## Table of estimated Vickers hardness, band gap and Poisson's ratio for crystals of space group I-4m2

This table gives estimated Vickers hardness, band gap and Poisson's ratio for 11 crystals of space group I-4m2. They were computed in SIESTA 5.4.2 at the LDA level. Mean atomic masses come from the formulas, not from the calculations.

| crystal | estimated Vickers hardness (GPa) | band gap (eV) | Poisson's ratio | mean atomic mass (u) |
|---|---|---|---|---|
| AlIn2P3 | 5.69 | 1.374 | 0.285 | 58.26 |
| Ga3AsN2 | 9.28 | 0.000 | 0.298 | 52.02 |
| In3As2P | 4.48 | 0.000 | 0.298 | 87.55 |
| In3AsN2 | 4.42 | 0.000 | 0.367 | 74.57 |
| AlIn2Sb2P | 4.29 | 0.276 | 0.284 | 88.52 |
| AlIn2As3 | 4.84 | 0.318 | 0.286 | 80.23 |
| Al2InSb3 | 4.22 | 0.925 | 0.279 | 89.01 |
| Ga3As2P | 7.26 | 0.943 | 0.245 | 65.00 |
| Al3As2P | 6.55 | 1.347 | 0.268 | 43.63 |
| Al2InAs3 | 5.55 | 1.170 | 0.279 | 65.59 |
| AlIn2N3 | 9.95 | 0.734 | 0.316 | 49.77 |

- Of all entries, In3AsN2 has the highest Poisson's ratio (0.367) and Ga3As2P the lowest (0.245).
- Where the Poisson's ratio is higher, the band gap is mostly smaller.
- Compare AlIn2P3 and Ga3As2P: the Poisson's ratio is 0.285 for AlIn2P3 and 0.245 for Ga3As2P, while the band gap is 1.374 eV and 0.943 eV. So the crystal with the higher Poisson's ratio here has the larger band gap.
- Going down the group, the Poisson's ratio does not move in one direction: Al3As2P 0.268, Ga3As2P 0.245, In3As2P 0.298.